Let's start with the table. It holds the volume per atom and band gap of 12 crystals of three elements, all computed with PBE+D3 in CP2K 2026.2.

```
crystal   structure  volume per atom (Å³)  band gap (eV)
BPO4            I-4                10.573           7.32
KClO4         F-43m                17.828           4.83
GaPO4        P3_121                12.905           4.33
ZnGeN2       Pna2_1                11.682           1.73
AlInP2       Pmc2_1                23.145           1.55
MgCdSe2       I-42d                27.645           1.45
ZnCd2S3        P3m1                23.333           1.20
Zn3CdTe4      P-43m                30.388           1.06
Sn2PbC3        P3m1                17.080           0.76
Ga4SbP3       P-43m                22.716           0.25
Bi2Se2S        R-3m                28.128           0.16
AgAuTe4        P2/c                27.917           0.00
```

As a rough pattern, crystals with a larger band gap tend to have a smaller volume per atom, though not every pair follows it. AlInP2 and Sn2PbC3 go against the trend. AlInP2 has the larger band gap of the two (1.55 eV versus 0.76 eV), but its volume per atom of 23.145 Å³ is larger than the 17.080 Å³ we get for Sn2PbC3. Of all the crystals here, Zn3CdTe4 has the largest volume per atom, at 30.388 Å³, and BPO4 has the smallest, at 10.573 Å³. If we split the table, the 3 crystals that contain oxygen average 13.769 Å³ in volume per atom, and the others average 23.559 Å³.